## Minimum direct gap and ionisation energy of films that contain indium

For 7 films that contain indium I computed the minimum direct gap and ionisation energy using rSCAN as implemented in VASP. The values are collected below. Before these calculations I relaxed the structures with PBEsol.

| crystal | crystal structure | film | minimum direct gap (eV) | ionisation energy (eV) |
|---|---|---|---|---|
| ScInN2(110) | P4/mmm | 4.6 Å | 0.9 | 3.946 |
| CsInTe3(010) | P2_1/c | 19.9 Å | 1.5 | 4.500 |
| Ba3In2O6(101) | I4/mmm | 12.3 Å | 1.7 | 4.655 |
| InTlTe2(101) | I4/mcm | 10.8 Å | 1.1 | 4.880 |
| Ga3In2P5(11-20) | R3m | 7.9 Å | 1.9 | 5.607 |
| AlInP2(11-20) | R3m | 8.0 Å | 2.0 | 5.841 |
| In2S3(0001) | R-3c | 5.9 Å | 1.8 | 6.208 |

Where the minimum direct gap is larger, the ionisation energy tends to be higher too, with some exceptions. CsInTe3(010) does not fit this: its minimum direct gap is larger than that of InTlTe2(101) (1.5 eV against 1.1 eV), yet its ionisation energy is lower (4.500 eV against 4.880 eV).